### Debye temperature and volume per atom of crystals that contain nitrogen

Calculations with PBEsol in the unnamed plane-wave code gave the Debye temperature and volume per atom of the 21 crystals that contain nitrogen listed here.

```
crystal      structure  elastic Debye temperature (K)  volume per atom (Å³)
Y3InN            Pm-3m                            401                  21.6
TaN          rock salt                            443                  10.5
Al3AsN2          I-4m2                            513                  13.7
Si3Sn3N8            Cc                            515                  13.4
Hf3CN2           P-3m1                            534                  11.7
Hf3VN4           Pm-3m                            550                  10.9
Si6GeSn5N16         P1                            552                  13.0
Si3GeSn2N8          Cc                            591                  12.7
Ta5NbN6          P-62m                            599                  10.4
SiGe2Sn3N8          Cm                            628                  11.3
TaNbN2            Amm2                            649                  10.4
TaNb2CN2          Amm2                            664                  10.8
Si3Sn3N8          Imm2                            680                  10.7
NbMoN2           P-31m                            713                  10.2
Nb5MoN6          P-31m                            747                  10.5
NbMo2N3         P6_322                            757                  10.1
Nb2VCN2           Amm2                            780                  10.1
Sc4AlInN6         Cmmm                            796                  11.0
Sc2ZrN3          P-3m1                            827                  11.3
VMoN2            P-6m2                            873                   9.1
Ti3CrN4          Pm-3m                            895                   9.1
```

Debye temperature and volume per atom tended to move in opposite directions: where the Debye temperature was higher, the volume per atom was mostly smaller. Sc2ZrN3 and Ta5NbN6 did not follow this tendency. Sc2ZrN3 had the higher Debye temperature of the two (827 K against 599 K), but its volume per atom of 11.3 Å³ was larger than the 10.4 Å³ of Ta5NbN6. Of the entries, 4 contain molybdenum. Their mean Debye temperature was 772 K, compared with 625 K for the others.